# A table of bulk modulus, formation energy and mean nearest-neighbour distance for crystals that contain gold

For 8 crystals that contain gold I computed the bulk modulus, formation energy and mean nearest-neighbour distance with r2SCAN in the unnamed code. The table gives the results.

```
crystal             bulk modulus (GPa)  formation energy (eV/atom)  mean nearest-neighbour distance (Å)
AlGaAu2O4 (R-3m)                186.87                       −1.70                                1.995
Au7Pd (Fm-3m)                   157.02                       −0.05                                2.896
Rb2CuAuO2 (C2/m)                 21.94                       −0.98                                2.192
AuPd3 (Cu3Au type)              176.86                       −0.07                                2.802
NiAu7 (Fm-3m)                   160.03                        0.07                                2.870
InAu2Sb (P-6m2)                  90.68                       −0.17                                2.821
CuAu2Sn3 (R-3c)                  87.29                       −0.08                                2.701
AuSn (NiAs type)                 85.92                       −0.13                                2.838
```

Most crystals with a larger mean nearest-neighbour distance also have a higher formation energy. InAu2Sb and CuAu2Sn3 go against this. InAu2Sb has the larger mean nearest-neighbour distance of the two (2.821 Å against 2.701 Å), but its formation energy of −0.17 eV/atom is lower than the −0.08 eV/atom of CuAu2Sn3. Of all entries, Au7Pd shows the largest mean nearest-neighbour distance, at 2.896 Å, while the smallest mean nearest-neighbour distance belongs to AlGaAu2O4, at 1.995 Å.